For 8 crystals of two elements, the exciton binding energies were calculated with HSE06+BSE, using VASP, and are listed in the table. All geometries had been relaxed with PBEsol prior to the calculations reported here. The mean atomic mass comes from the formula of each crystal rather than from the calculations.

```
crystal  structure  binding energy of the lowest direct exciton (eV)  mean atomic mass (u)
LiO           C2/m                                             3.456                  11.5
LiO           Pnma                                             3.410                  11.5
SiO2         I-42d                                             1.477                  20.0
LiO          P-6m2                                             2.785                  11.5
SiO2        rutile                                             0.509                  20.0
SiO2        C222_1                                             1.348                  20.0
SiO2      P4_12_12                                             1.383                  20.0
SiO2        P3_221                                             1.322                  20.0
```

On the whole, the exciton binding energy and the mean atomic mass move in opposite directions: a larger exciton binding energy mostly goes with a lower mean atomic mass. The largest exciton binding energy in the table belongs to LiO (C2/m), at 3.456 eV, and the smallest to SiO2 (rutile), at 0.509 eV.